Values of minimum optical phonon frequency and transverse speed of sound for crystals that contain nickel

The table lists minimum optical phonon frequency and transverse speed of sound for 15 crystals that contain nickel. All values were calculated with PBEsol in CP2K.

| crystal | structure | min. optical phonon at Γ (cm⁻¹) | transverse speed of sound (km/s) |
|---|---|---|---|
| TiGaNi2 | Heusler | 123.5 | 2.722 |
| LuNiSb | half-Heusler | 158.5 | 2.610 |
| In2Ni3Au | P6/mmm | 31.4 | 2.144 |
| HfNiSi | half-Heusler | 247.8 | 3.218 |
| NiPdSiGe | Pmm2 | 99.0 | 2.388 |
| TiNiGe | half-Heusler | 247.9 | 3.676 |
| NiRuSi4 | P4/mmm | 121.6 | 2.959 |
| In2Ni3PBr | R3m | 86.8 | 2.277 |
| VNiAs | half-Heusler | 215.7 | 2.437 |
| Ni2Pd2Si3Ge | Pm | 103.0 | 3.044 |
| TiNi3 | Cu3Au type | 205.5 | 3.665 |
| Al2Ni | antifluorite | 280.4 | 3.665 |
| NiIrSi4 | P4/mmm | 125.2 | 2.787 |
| FeNiSi4 | P4/mmm | 168.2 | 3.679 |
| InNi4Ge3 | Im-3m | -27.1 | 1.624 |

The minimum optical phonon frequency is highest for Al2Ni (280.4 cm⁻¹). It is lowest for InNi4Ge3 (-27.1 cm⁻¹). In most pairs of crystals, the one with the higher transverse speed of sound also has the higher minimum optical phonon frequency.

The tendency fails for Ni2Pd2Si3Ge and VNiAs. The transverse speed of sound is 3.044 km/s for Ni2Pd2Si3Ge and 2.437 km/s for VNiAs. The minimum optical phonon frequency is 103.0 cm⁻¹ for Ni2Pd2Si3Ge and 215.7 cm⁻¹ for VNiAs, so that of Ni2Pd2Si3Ge is lower. The comparison of NiRuSi4 with LuNiSb gives one more exception. The transverse speed of sound is 2.959 km/s for NiRuSi4 and 2.610 km/s for LuNiSb, so NiRuSi4 has the higher value. The minimum optical phonon frequency is 121.6 cm⁻¹ for NiRuSi4 and 158.5 cm⁻¹ for LuNiSb, which makes it lower for NiRuSi4. The 3 crystals that contain indium have a mean minimum optical phonon frequency of 30.4 cm⁻¹. For the others the mean is 174.7 cm⁻¹. Negative entries in the table denote imaginary phonon frequencies. Such a frequency shows that the structure is unstable in the form given.